Results for crystals of four elements: band gaps

We calculate band gaps for 16 crystals of four elements with PBE+U, running SIESTA, and list the results below. Before these calculations, another method, PBEsol, relaxes the crystal structures. Mean atomic mass needs no calculation. The formula fixes it.

| crystal | structure | mean atomic mass (u) | band gap (eV) |
|---|---|---|---|
| HfTiPb2O6 | R3m | 73.7 | 2.9 |
| HfTiPb2O6 | Pmm2 | 73.7 | 2.4 |
| Ba2TiSnO6 | Fm-3m | 53.7 | 2.8 |
| BaTi2PbO6 | I4mm | 53.6 | 2.4 |
| Ti2SnPbO6 | P4/mmm | 51.8 | 1.6 |
| Sr2HfTiO6 | P4/mcc | 49.8 | 3.1 |
| LiZr2BiO6 | R3 | 49.4 | 3.1 |
| SrTi2PbO6 | Fm-3m | 48.7 | 2.3 |
| BaHfAl2O6 | R32 | 46.6 | 3.3 |
| InNi2SbO6 | R3 | 45.0 | 1.2 |
| Sr2ZrGeO6 | Fm-3m | 43.5 | 4.3 |
| BaSrTi2O6 | Imm2 | 41.7 | 2.3 |
| Li2TaNbO6 | R3 | 38.4 | 3.5 |
| Li2TaAsO6 | R-3 | 36.6 | 2.7 |
| GaFeP2O6 | R3m | 28.4 | 1.0 |
| Mg4SiSnO8 | F-43m | 26.6 | 3.2 |

For the band gap, Sr2ZrGeO6 leads the table with 4.3 eV, and GaFeP2O6 comes last with 1.0 eV. Comparing the mean atomic mass with the band gap across the table reveals no clear pattern. The calculations say nothing about whether all these crystals can be made. Some exist only on paper.